So what's in the table: 7 sheets that contain scandium, with ionisation energy, in-plane Young's modulus and electron affinity for each, worked out using PBEsol in GPAW.

```
crystal    ionisation energy (eV)  in-plane Young's modulus (N/m)  electron affinity (eV)
ScCl3                         8.1                            19.4                    4.24
ScTeCl                        7.0                            41.5                    4.98
ScBiTeSe2                     5.9                            64.4                    5.11
ScSbTeSe2                     5.7                            66.4                    5.11
Sc2GeTe4                      5.3                            87.7                    4.56
Sc2Te3                        5.2                            66.4                    4.82
ScSnSbTe4                     5.1                            74.2                    4.26
```

Of all the crystals listed, ScCl3 comes out with the highest ionisation energy, 8.1 eV, while ScSnSbTe4 has the lowest, 5.1 eV. In-plane Young's modulus and ionisation energy mostly pull in opposite directions in this table. Sc2GeTe4 and Sc2Te3 don't follow the trend. The in-plane Young's modulus of Sc2GeTe4 is 87.7 N/m, that of Sc2Te3 66.4 N/m, yet Sc2GeTe4 has the higher ionisation energy: 5.3 eV against 5.2 eV.